# Elastic constant C44 and birefringence of crystals of four elements

The following table contains calculated values: the elastic constant C44 and birefringence of 21 crystals of four elements, obtained with PBEsol in VASP 6.6.1.

```
crystal              C44 (GPa)  birefringence, extraordinary less ordinary index
ZnCdC2N4 (R-3m)             11                                              0.80
ScCdPS (R3m)                 9                                              0.14
Mg2SiSnN4 (I-4)            124                                              0.09
YTaSi2O8 (I-4m2)            94                                              0.08
Zn2Be2SeS3 (P3m1)           37                                              0.04
LiSnBO4 (I-4)               47                                              0.03
ZnBe3SeS3 (R3m)             45                                              0.02
BaSrTi2O6 (P4/mmm)         118                                              0.00
Sr2ScNbO6 (Fm-3m)           82                                              0.00
BaSrTi2O6 (Fm-3m)          121                                              0.00
TaAlPb2O6 (Fm-3m)          110                                              0.00
Hf4CoIr3Sb4 (P-43m)         80                                              0.00
Ba2TiSiO6 (Fm-3m)          162                                              0.00
BaSrZr2O6 (Fm-3m)           80                                              0.00
ScAl2InN4 (R3m)            125                                              0.00
Zn2GaPN4 (I-4)             148                                             -0.01
Na4TlBrCl4 (R-3m)           17                                             -0.02
BaHf2PbO6 (P4/mmm)          80                                             -0.03
Li3TaSe3S (R3m)             10                                             -0.03
ScAl2GaN4 (R-3m)           147                                             -0.05
Cs2CdS2O6 (R-3m)            17                                             -0.11
```

No clear connection between the birefringence and the elastic constant C44 can be seen among these crystals.